Computed effective electron mass, effective hole mass and minimum direct gap of crystals of space group Cmcm

The following table gives calculated effective electron mass, effective hole mass and minimum direct gap for 15 crystals of space group Cmcm. The calculations used PBEsol as implemented in VASP.

| crystal | electron mass (mₑ) | hole mass (mₑ) | minimum direct gap (eV) |
|---|---|---|---|
| CsSrCl3 | 0.41 | 1.566 | 5.29 |
| Na2SO4 | 0.52 | 3.398 | 5.28 |
| CsNaCl2 | 0.40 | 1.389 | 4.70 |
| CsKCl2 | 0.43 | 2.217 | 4.57 |
| NaPF4 | 1.45 | 2.525 | 3.75 |
| Li2SeO4 | 0.72 | 2.304 | 3.68 |
| SrO2 | 1.08 | 1.512 | 2.89 |
| NaLiCrO4 | 5.44 | 2.869 | 2.67 |
| BaMgSO | 0.49 | 0.748 | 2.51 |
| Sn2IF3 | 0.38 | 0.568 | 2.36 |
| CsYCdSe3 | 0.24 | 0.444 | 2.07 |
| CsLuCdSe3 | 0.21 | 0.430 | 2.04 |
| InPbI3 | 0.32 | 0.995 | 1.67 |
| NaCu2Br3 | 0.31 | 1.792 | 1.36 |
| Nb3N5 | 0.36 | 0.551 | 1.00 |

On the whole, the effective hole mass increases with the effective electron mass, though the trend admits exceptions. Take BaMgSO and NaCu2Br3. The effective electron mass of BaMgSO is larger, 0.49 mₑ against 0.31 mₑ, but its effective hole mass, 0.748 mₑ, is smaller than that of NaCu2Br3, 1.792 mₑ. Likewise, SrO2 and CsKCl2 do not follow the pattern. With 1.08 mₑ, SrO2 has the larger effective electron mass of the two, compared with 0.43 mₑ for CsKCl2, yet the effective hole mass of SrO2 (1.512 mₑ) is smaller than that of CsKCl2 (2.217 mₑ).